For 12 films that contain silver we compute the surface energy and work function with PBE in VASP. The table gives the values.

```
crystal          crystal structure    film  surface energy (J/m²)  work function (eV)
In4CuAg(100)                  I422   6.9 Å                  0.449                 4.0
CuAgAu2Sn2(100)               Immm   8.0 Å                  0.630                 4.4
ScAg(110)                CsCl type  12.2 Å                  1.104                 3.6
YInAg(110)                    I4mm   7.4 Å                  0.689                 3.5
Ag3Sb(100)                    Pmmn   9.8 Å                  0.469                 4.4
InAg(100)                     C2/m   7.2 Å                  0.478                 4.1
InAg3(100)                  I4/mmm   4.2 Å                  0.698                 4.2
Ag2O(10-10)              CdI2 type  11.1 Å                  0.692                 5.2
LiAg(110)                CsCl type  11.2 Å                  0.598                 3.5
Al2CuAg2(001)                 C2/m   4.6 Å                  0.996                 4.2
AgW4(010)                     Fmmm   8.9 Å                  2.510                 4.6
CrAgS2(11-20)                  R3m   5.3 Å                  0.616                 5.1
```

The surface energy spans from 0.449 J/m² for In4CuAg(100) to 2.510 J/m² for AgW4(010). We find no clear connection between the work function and the surface energy here.